The mean nearest-neighbour distance and surface energy of films with (11-20) faces that contain carbon from calculation

Each of the 12 films with (11-20) faces that contain carbon in the table has been treated with PET-MAD-S 1.6 in UPET, and the mean nearest-neighbour distance and surface energy given there are the results of these calculations.

| crystal | crystal structure | film | mean nearest-neighbour distance (Å) | surface energy (J/m²) |
|---|---|---|---|---|
| Ba2Li2CS(11-20) | P-6m2 | 4.1 Å | 2.398 | 0.4 |
| SnC(11-20) | R-3m | 3.5 Å | 1.770 | 0.6 |
| SnGeSiC(11-20) | R3m | 5.7 Å | 2.038 | 1.3 |
| NbGaC2(11-20) | P-3m1 | 8.8 Å | 2.016 | 1.9 |
| NbSiC2(11-20) | R3m | 9.6 Å | 1.907 | 2.0 |
| TaSiC2(11-20) | R3m | 8.0 Å | 1.901 | 2.2 |
| Cr2CO(11-20) | P-6m2 | 6.8 Å | 1.938 | 2.4 |
| TiTaAlC(11-20) | R3m | 4.6 Å | 2.232 | 2.8 |
| NbCrC2(11-20) | P-6m2 | 4.4 Å | 1.969 | 3.0 |
| Nb2C(11-20) | CdI2 type | 6.3 Å | 2.114 | 3.3 |
| TiNbCN(11-20) | R3m | 4.6 Å | 2.091 | 3.3 |
| Ti2CN(11-20) | R-3m | 6.0 Å | 1.997 | 3.4 |

Within this set, Ba2Li2CS(11-20) shows the largest mean nearest-neighbour distance and SnC(11-20) the smallest. In this set, knowing the mean nearest-neighbour distance of a crystal says little about its surface energy.